Listed below are 11 crystals of space group R3m together with their estimated Vickers hardnesses. These quantities were computed with MACE-MPA-0+D3(BJ), and the calculations were run in MACE 0.3.16. The mean atomic mass follows from the formula of each compound and is included for reference, not as a calculated result.

```
crystal      estimated Vickers hardness (GPa)  mean atomic mass (u)
GaInSb2                                   3.1                 107.0
AlGaIn3Sb5                                2.9                 105.0
AlGa2In2Sb5                               3.2                 100.5
In2AsP                                    3.6                  83.9
Al4GaSb4P                                 4.0                  69.6
Al3GaSbAs3                                4.7                  62.1
Ga2AsP                                    6.1                  61.3
Al2GaIn4P7                                5.3                  57.1
Ga4InP5                                   5.7                  54.9
Al2AsP                                    5.8                  40.0
Al2Ga2InN5                               13.6                  37.8
```

Among the crystals in the table, Al2Ga2InN5 has the highest estimated Vickers hardness, at 13.6 GPa, and AlGaIn3Sb5 has the lowest estimated Vickers hardness, at 2.9 GPa. As a rule, though with some deviations, the crystals whose mean atomic mass is higher are those whose estimated Vickers hardness is lower. A counterexample is provided by Ga2AsP and Ga4InP5. With a mean atomic mass of 61.3 u, Ga2AsP exceeds the 54.9 u of Ga4InP5 in this respect, yet its estimated Vickers hardness is higher: 6.1 GPa, as opposed to 5.7 GPa for Ga4InP5. The 5 crystals that contain antimony have a mean estimated Vickers hardness of 3.6 GPa, while the remaining crystals have a mean of 6.7 GPa. Descending one group of the periodic table in a single element gives the series Al2AsP 5.8 GPa, Ga2AsP 6.1 GPa, In2AsP 3.6 GPa, along which the estimated Vickers hardness shows no uniform trend.